## Calculated degree of spin polarisation near the Fermi level, Fermi velocity and net spin moment per atom of crystals of two elements

The table lists the degree of spin polarisation near the Fermi level, Fermi velocity and net spin moment per atom of 8 crystals of two elements, calculated with PBE+D2 in Quantum ESPRESSO. The geometries come from an earlier relaxation with PBEsol.

\begin{tabular}{lrrrr}
\hline
crystal & structure & degree of spin polarisation (\%) & mean Fermi velocity (×10⁵ m/s) & net moment per atom (μB) \\
\hline
FeCo & CsCl type & 60.2 & 3.54 & 2.25 \\
FeCo2 & P-3m1 & 59.1 & 3.12 & 1.91 \\
MnNi3 & Cu3Au type & 7.7 & 2.68 & 1.19 \\
CrN & rock salt & 70.8 & 2.23 & 1.18 \\
MnZn3 & Cu3Au type & 18.3 & 4.97 & 0.61 \\
CoAg2 & CdI2 type & 68.9 & 3.77 & 0.57 \\
CoCu2 & CdI2 type & 57.5 & 3.98 & 0.51 \\
GaNi3 & Cu3Au type & 39.3 & 2.35 & 0.18 \\
\hline
\end{tabular}

Sorting by the degree of spin polarisation near the Fermi level does not give any clear pattern in the Fermi velocity.